For a first look at point defects in crystals that contain tin, the table shows the maximum atomic spin moment and maximum gap near the Fermi level of 11 of them, as calculated with PBE in Quantum ESPRESSO 7.5.

| crystal | crystal structure | defect | max. spin moment of an atom (μB) | max. gap near the Fermi level (eV) |
|---|---|---|---|---|
| Sn3PbO8 | Cmmm | Sn vacancy (site 2 of 2), cell of 23 atoms | 0.65 | 0.203 |
| SnO2 | P4_2/mnm | N-doped, cell of 24 atoms | 0.71 | 0.712 |
| Al2Ga2SnO8 | C2/m | 6.25% P | 0.37 | 0.848 |
| Ba2TiSnO6 | Pmm2 | Fe-doped, cell of 40 atoms | 2.78 | 0.849 |
| HfSnPb2O6 | Amm2 | 8.33% N | 0.60 | 1.258 |
| Mg2SnO4 | Imma | Cu-doped, cell of 28 atoms | 0.60 | 1.387 |
| Si3SnO8 | P2/m | 12.5% N | 0.58 | 1.905 |
| Na6Sn2S7 | C2/c | Al-doped, cell of 30 atoms | 0.24 | 1.911 |
| LiSn2BiO6 | R3 | Pb-doped, cell of 40 atoms | 0.12 | 1.954 |
| CdSnF6 | R-3 | Sb-doped, +3% biaxial strain in the (0001) plane, cell of 32 atoms | 0.14 | 2.794 |
| CaSnF6 | R-3 | Sb-doped, cell of 32 atoms | 0.17 | 3.231 |

Of all the crystals in the table, Fe-doped Ba2TiSnO6 has the largest maximum atomic spin moment, 2.78 μB, and Pb-doped LiSn2BiO6 has the smallest, 0.12 μB. Crystals with a larger maximum gap near the Fermi level mostly have a smaller maximum atomic spin moment. The trend is not followed by Cu-doped Mg2SnO4 and Al2Ga2SnO8 with 6.25% P. The maximum gap near the Fermi level of Cu-doped Mg2SnO4 is larger (1.387 eV, against 0.848 eV for Al2Ga2SnO8 with 6.25% P), while the maximum atomic spin moment of Cu-doped Mg2SnO4, at 0.60 μB, is larger than the 0.37 μB of Al2Ga2SnO8 with 6.25% P.